**Summary of band gaps for crystals of three elements**

The following table gives the band gaps of 6 crystals of three elements, as calculated in PySCF with revPBE. The structures used here come from an earlier relaxation with PBEsol. No calculation was needed for the mean atomic mass, since it follows from the formula.

| crystal | structure | mean atomic mass (u) | band gap (eV) |
|---|---|---|---|
| ZrNbN2 | Pmm2 | 53 | 0.00 |
| InMo3Se3 | P6_3/m | 91 | 0.00 |
| Al2GaBi3 | P3m1 | 125 | 0.00 |
| AlIn5N6 | P3m1 | 57 | 0.17 |
| Al2GaSb3 | P3m1 | 81 | 0.62 |
| Al2GaAs3 | P3m1 | 58 | 1.18 |

No consistent pattern links the band gap to the mean atomic mass here. The 3 crystals that contain gallium have a mean band gap of 0.60 eV. For the others, the mean is 0.06 eV.